In this experiment 12 crystals of space group P-31m that contain nitrogen were calculated with MACE-MPA-0 in MACE, and their elastic constant C13, lattice parameter c and volume per atom are set out below. The column of mean atomic mass derives from the formula alone, not from the calculations.

```
crystal	C13 (GPa)	c (Å)	mean atomic mass (u)	volume per atom (Å³)
W2N	250.0	4.747	127.23	12.54
Ta2N	247.9	4.907	125.30	13.56
HfW5N6	262.0	5.806	98.48	10.27
Mo2N	247.2	4.940	68.64	12.40
HfMo5N6	255.6	5.775	61.86	10.35
HfNb5N6	250.2	5.732	60.59	11.11
HfTi5N6	156.9	5.327	41.82	10.25
Mn2N	48.0	4.377	41.29	9.80
V6PN2	171.1	4.633	40.52	11.78
Cr2N	215.0	4.452	39.33	9.35
Ti6NO2	127.9	4.786	37.02	12.25
Mn2FeC6N6	70.2	6.464	21.46	13.59
```

No crystal in the table exceeds HfW5N6 in elastic constant C13 (262.0 GPa), and none falls below Mn2N (48.0 GPa). The elastic constant C13 and the mean atomic mass broadly go together: crystals whose elastic constant C13 is higher mostly have a higher mean atomic mass. HfMo5N6 and Ta2N do not fit the pattern. With 255.6 GPa, HfMo5N6 has a higher elastic constant C13 than Ta2N with 247.9 GPa, yet the mean atomic mass of HfMo5N6 (61.86 u) is lower than that of Ta2N (125.30 u). W2N and HfNb5N6 are close in elastic constant C13, at 250.0 GPa and 250.2 GPa, yet distinctly apart in mean atomic mass, at 127.23 u and 60.59 u. Replacing one element by the next member down its group raises the elastic constant C13 each time (Cr2N 215.0 GPa, Mo2N 247.2 GPa, W2N 250.0 GPa).